**Calculated electron affinity and ionisation energy for films with (11-20) faces**

For 13 films with (11-20) faces I calculated the electron affinity and ionisation energy with PBE, using CP2K. The results are in the table below. The crystal structures were relaxed with PBEsol before these calculations.

```
crystal            crystal structure   film  electron affinity (eV)  ionisation energy (eV)
ScAlGaN3(11-20)                 P3m1  9.7 Å                   2.593                   4.545
CaMgTe2(11-20)                  P3m1  4.7 Å                   2.674                   4.899
AlN(11-20)                  P6_3/mmc  6.6 Å                   2.838                   5.001
BaSrHgAs2(11-20)                P3m1  6.9 Å                   2.905                   3.892
AlGaAsN(11-20)                  P3m1  3.6 Å                   3.074                   5.359
CaAlInO4(11-20)                  R3m  5.1 Å                   3.281                   5.021
ScInN2(11-20)                   P3m1  5.3 Å                   3.440                   4.409
HfSiC2(11-20)                    R3m  4.9 Å                   3.632                   3.686
Ge4SnTe4Se(11-20)                R3m  4.2 Å                   3.888                   4.495
MgAlInO4(11-20)                  R3m  4.9 Å                   3.943                   5.718
Ti2Pt2SiGe(11-20)                R3m  8.3 Å                   3.961                   4.060
AlBP2(11-20)                    P3m1  7.0 Å                   4.156                   5.378
Cd2AsBr(11-20)                  P3m1  6.2 Å                   4.653                   5.057
```

Of all entries, MgAlInO4(11-20) has the highest ionisation energy, at 5.718 eV, and HfSiC2(11-20) has the lowest, at 3.686 eV. In this set, electron affinity and ionisation energy do not seem to be related in any clear way. MgAlInO4(11-20) and Ti2Pt2SiGe(11-20) have nearly the same electron affinity (3.943 eV and 3.961 eV), but clearly different ionisation energies (5.718 eV and 4.060 eV). The 6 crystals that contain aluminium have a mean ionisation energy of 5.170 eV. The others average 4.357 eV.